Calculated surface energy and mean nearest-neighbour distance of films with (10-10) faces

The table below lists the surface energy and mean nearest-neighbour distance of 10 films with (10-10) faces, calculated with MEAM in LAMMPS 22 Jul 2025.

\begin{tabular}{lrrrr}
\hline
crystal & crystal structure & film & surface energy (J/m²) & mean nearest-neighbour distance (Å) \\
\hline
CoCu(10-10) & P-3m1 & 8.7 Å & 1.59 & 2.47 \\
Pd(10-10) & hcp & 9.4 Å & 1.40 & 2.65 \\
Co(10-10) & hcp & 13.0 Å & 2.12 & 2.47 \\
Ir(10-10) & hcp & 14.3 Å & 2.86 & 2.71 \\
NiCu(10-10) & R-3m & 3.6 Å & 1.55 & 2.45 \\
FePd(10-10) & NiAs type & 9.3 Å & 1.83 & 2.64 \\
NiPd(10-10) & P-3m1 & 6.9 Å & 1.28 & 2.50 \\
CuPt(10-10) & R-3m & 6.3 Å & 1.71 & 2.55 \\
CoPt(10-10) & R-3m & 4.7 Å & 2.50 & 2.44 \\
Pt(10-10) & hcp & 7.2 Å & 1.42 & 2.67 \\
\hline
\end{tabular}

The surface energy does not follow the mean nearest-neighbour distance in any clear way here.